Each row is one of 11 films with (111) faces. The columns hold minimum direct gap and electron affinity. The values come from HSE06 calculations run in VASP. Before these calculations, all structures had been relaxed with PBEsol.

| crystal | crystal structure | film | minimum direct gap (eV) | electron affinity (eV) |
|---|---|---|---|---|
| Si(111) | diamond | 6.3 Å, H-capped | 2.79 | 3.248 |
| Si3F(111) | – | 9 Å, H-capped, F at the surface | 2.17 | 5.574 |
| Si3H(111) | – | 9 Å, H-capped, H at the surface | 2.61 | 3.437 |
| CeO2(111) | fluorite | 6.2 Å | 3.62 | 3.561 |
| Cs2TiCl6(111) | Fm-3m | 17.6 Å | 3.71 | 3.853 |
| Ag2O(111) | Pn-3m | 10.9 Å | 1.50 | 4.233 |
| Li2Se(111) | antifluorite | 10.3 Å | 4.02 | 1.195 |
| SrF2(111) | – | 10 Å, F at the surface | 8.32 | 1.079 |
| Sr3Cl2F4(111) | – | 10 Å, Cl at the surface | 6.92 | 2.694 |
| C(111) | diamond | 4.1 Å, H-capped | 3.85 | 0.936 |
| Cu2O(111) | Pn-3m | 7.3 Å | 2.00 | 3.731 |

Crystals with a larger electron affinity mostly have a smaller minimum direct gap. Cs2TiCl6(111) and Si3H(111) are one exception to this. The electron affinity of Cs2TiCl6(111) is larger (3.853 eV against 3.437 eV). Its minimum direct gap is larger (3.71 eV against 2.61 eV). For the 3 crystals that contain fluorine, the minimum direct gap averages 5.80 eV. For all others it averages 3.01 eV. The minimum direct gap ranges from 1.50 eV for Ag2O(111) to 8.32 eV for SrF2(111).